## Calculated volume per atom and Poisson's ratio of crystals that contain cobalt

The table lists 11 crystals that contain cobalt with their volume per atom and Poisson's ratio. All values were calculated with PET-OMat-S in UPET 0.3.1.

```
crystal              volume per atom (Å³)  Poisson's ratio
TaNb2Co3 (Cm)                        14.4            0.415
TiCoN2 (P3m1)                         9.9            0.376
TiAl3CoNiRh2 (Amm2)                  13.2            0.371
CoCu (P4/mmm)                        11.4            0.363
Fe2Co5 (C2/m)                        11.1            0.340
Nb3Co2NiSi3 (P3m1)                   15.3            0.337
Co2NiAuSn4 (P2/m)                    18.7            0.337
CoNi6PdSi4Ge4 (Cm)                   13.2            0.325
FeCoB2 (P2_1/m)                       7.8            0.280
TiCo4Mo (Pmma)                       12.1            0.259
TiCo6Si5Ge (P-6m2)                   11.9            0.238
```

The volume per atom ranges from 7.8 Å³ for FeCoB2 to 18.7 Å³ for Co2NiAuSn4. Here the volume per atom and the Poisson's ratio seem unrelated. Neither tracks the other in a clear way. The mean volume per atom is 15.1 Å³ for the 4 crystals that contain nickel, and 11.2 Å³ for the others.